In this round I calculated maximum atomic spin moment and volume per atom for 9 crystals that contain phosphorus using GPAW with PBEsol, and I list the values here. Unlike the other columns, the mean atomic mass needs no calculation beyond the formula.

\begin{tabular}{lrrr}
\hline
crystal & mean atomic mass (u) & max. spin moment of an atom (μB) & volume per atom (Å³) \\
\hline
Fe2BiPO6 (R3m) & 45 & 3.4 & 12.089 \\
MnCo4W3P4 (Pm) & 81 & 2.4 & 11.688 \\
VMnAsP (P3m1) & 53 & 1.8 & 13.529 \\
SrV2P4O14 (P-1) & 26 & 1.8 & 12.294 \\
Fe5B2P (I4/mcm) & 41 & 1.8 & 9.276 \\
FeP (I4/mmm) & 43 & 1.7 & 12.525 \\
BaFe2P2Br2 (C2/m) & 67 & 1.3 & 21.752 \\
Li2Fe2SbP (P4mm) & 46 & 0.3 & 14.996 \\
TiP (P6\_3/mmc) & 39 & 0.1 & 15.034 \\
\hline
\end{tabular}

Broadly, a crystal with a larger maximum atomic spin moment has a smaller volume per atom in these results. The trend does not hold for Fe2BiPO6 and Fe5B2P. Although the maximum atomic spin moment of Fe2BiPO6 is larger (3.4 μB compared with 1.8 μB), its volume per atom of 12.089 Å³ is larger than the 9.276 Å³ of Fe5B2P. The volume per atom ranges from 9.276 Å³ for Fe5B2P to 21.752 Å³ for BaFe2P2Br2.